### Calculated volumes per atom for crystals of four elements

SIESTA 5.4.2 calculations at the PBEsol level provide the volumes per atom listed here for 12 crystals of four elements. No calculation is involved in the mean atomic mass, which is taken from the formula.

| crystal | structure | volume per atom (Å³) | mean atomic mass (u) |
|---|---|---|---|
| Sr2NbSbTe6 | P-3m1 | 34.635 | 115.6 |
| Cu2HgSnSe4 | I-42m | 24.401 | 95.3 |
| SrZrZn4Sb4 | P2/m | 24.420 | 92.7 |
| InNiCuSb | Pm | 16.984 | 89.7 |
| GaIn4As3P2 | Imm2 | 26.476 | 81.6 |
| SrCu2SnSe4 | Ama2 | 24.484 | 81.2 |
| Ga2InAs2P | Imm2 | 23.985 | 72.5 |
| LiLaZn4Ge4 | P4mm | 18.975 | 69.8 |
| TaNb2VN4 | P-6m2 | 10.163 | 59.2 |
| Sr2ZrTiO6 | I4/m | 12.729 | 41.0 |
| LuScAl2O6 | Imm2 | 9.733 | 37.0 |
| Nb2Al2CN3 | Cmmm | 10.025 | 36.7 |

With 34.635 Å³, Sr2NbSbTe6 has the largest volume per atom listed, while LuScAl2O6 has the smallest at 9.733 Å³. In most cases, the crystals whose mean atomic mass is higher also have a larger volume per atom. Cu2HgSnSe4 and GaIn4As3P2 go against this tendency. The mean atomic mass of Cu2HgSnSe4 is higher (95.3 u against 81.6 u), but its volume per atom is smaller (24.401 Å³ against 26.476 Å³).